For 16 films with (001) faces, electron affinity, minimum direct gap and ionisation energy were calculated with PBE using VASP. The results are given below.

| crystal | crystal structure | film | electron affinity (eV) | minimum direct gap (eV) | ionisation energy (eV) |
|---|---|---|---|---|---|
| LiH(001) | rock salt | 10.1 Å | 1.75 | 2.81 | 4.1 |
| BaAgO2(001) | Cmcm | 8.7 Å | 3.32 | 0.91 | 4.2 |
| GaSb(001) | Pa-3 | 7.5 Å | 4.02 | 0.65 | 4.4 |
| SiGe(001) | Pnma | 10.3 Å, H-capped | 3.71 | 0.72 | 4.4 |
| ZrTiO4(001) | P2_1 | 5.1 Å | 1.88 | 2.79 | 4.5 |
| ZrHfO4(001) | P2_1 | 15.8 Å | 1.63 | 2.91 | 4.5 |
| Si2Ge(001) | C2/c | 6.5 Å, H-capped | 3.59 | 1.21 | 4.7 |
| Si(001) | diamond | 20.5 Å, H-capped | 3.97 | 0.85 | 4.8 |
| GeSn(001) | Pmma | 6.3 Å, H-capped | 4.38 | 0.57 | 5.0 |
| LaAsO3(001) | P2_1/m | 6.1 Å | 2.00 | 3.13 | 5.1 |
| Ge(001) | P4_32_12 | 7.2 Å, H-capped | 3.75 | 1.48 | 5.2 |
| SnF2(001) | P4_12_12 | 19.3 Å | 2.61 | 3.74 | 5.9 |
| TiO2(001) | – | 9 Å, O at the surface | 3.92 | 2.50 | 6.4 |
| PbF2(001) | Pnma | 11.5 Å | 2.15 | 4.56 | 6.5 |
| CsAlBr4(001) | Pnma | 5.1 Å | 2.30 | 4.46 | 6.8 |
| AlGaO3(001) | C2/m | 16.8 Å | 5.54 | 1.62 | 7.0 |

- The largest minimum direct gap in the table belongs to PbF2(001) (4.56 eV), the smallest to GeSn(001) (0.57 eV).
- Crystals with a larger electron affinity tend to have a smaller minimum direct gap.
- AlGaO3(001) and SiGe(001) do not follow this tendency. AlGaO3(001) has the larger electron affinity (5.54 eV against 3.71 eV), but its minimum direct gap is larger (1.62 eV against 0.72 eV).
- SnF2(001) and ZrTiO4(001) also depart from the tendency. SnF2(001) has the larger electron affinity, 2.61 eV compared with 1.88 eV, but its minimum direct gap of 3.74 eV is larger than the 2.79 eV of ZrTiO4(001).